### Calculated density of states near the Fermi level and Fermi velocity of crystals that contain magnesium

For 9 crystals that contain magnesium, the density of states near the Fermi level and Fermi velocity were calculated with LDA using FLEUR MaX-R8.1, and the results are given below. These calculations start from structures relaxed with another method, PBE. The mean atomic mass is not a calculated result but follows from the formula.

```
crystal,structure,DOS within 0.2 eV of the Fermi level (states/eV per atom),mean Fermi velocity (×10⁵ m/s),mean atomic mass (u)
MgFeO2,R-3m,0.44,1.955,28.04
SrMg,CsCl type,0.89,4.578,55.96
YMg,CsCl type,1.29,2.794,56.61
MgCd2Ag,Heusler,0.28,12.984,89.25
MgCd3,R-3m,0.36,10.549,90.38
MgNiBi,half-Heusler,0.49,6.543,97.33
MgHf,WC type,0.73,3.628,101.40
MgAu,CsCl type,0.29,13.358,110.64
MgHg2,I4/mmm,0.29,10.090,141.83
```

The Fermi velocity ranges from 1.955 ×10⁵ m/s for MgFeO2 to 13.358 ×10⁵ m/s for MgAu. Where the density of states near the Fermi level is higher, the Fermi velocity is usually lower. Against this tendency, SrMg combines a higher density of states near the Fermi level than MgFeO2 (0.89 states/eV per atom against 0.44 states/eV per atom) with a Fermi velocity that is higher (4.578 ×10⁵ m/s against 1.955 ×10⁵ m/s).